**A table of maximum zone-centre phonon frequency without LO shift, volume per atom, effective hole mass and minimum optical phonon frequency for crystals that contain selenium**

For 6 crystals that contain selenium, the maximum zone-centre phonon frequency without LO shift, volume per atom, effective hole mass and minimum optical phonon frequency were computed with r2SCAN+D3(BJ) in VASP 6.6.1, and the results appear in the table.

| crystal | structure | max. phonon at Γ, no LO shift (cm⁻¹) | volume per atom (Å³) | hole mass (mₑ) | min. optical phonon at Γ (cm⁻¹) |
|---|---|---|---|---|---|
| HfPtSe2S2 | P3m1 | 325.2 | 22.299 | 1.490 | 25 |
| La2SeCl2F2 | R-3m | 323.5 | 22.459 | 0.999 | 55 |
| InSe | C2/m | 222.2 | 26.860 | 0.317 | 62 |
| GaSe | R3m | 313.8 | 24.466 | 0.313 | 59 |
| InSe | P-6m2 | 229.1 | 29.557 | 0.221 | 17 |
| Ga2TeSe | P-6m2 | 301.0 | 27.452 | 0.219 | 27 |

Among these crystals, InSe (P-6m2) had the largest volume per atom, at 29.557 Å³, and HfPtSe2S2 the smallest, at 22.299 Å³. Where the effective hole mass was larger, the volume per atom was usually smaller. One exception was InSe (C2/m) compared with GaSe. Its effective hole mass was larger, at 0.317 mₑ versus 0.313 mₑ, but its volume per atom, at 26.860 Å³, was larger than the 24.466 Å³ of GaSe.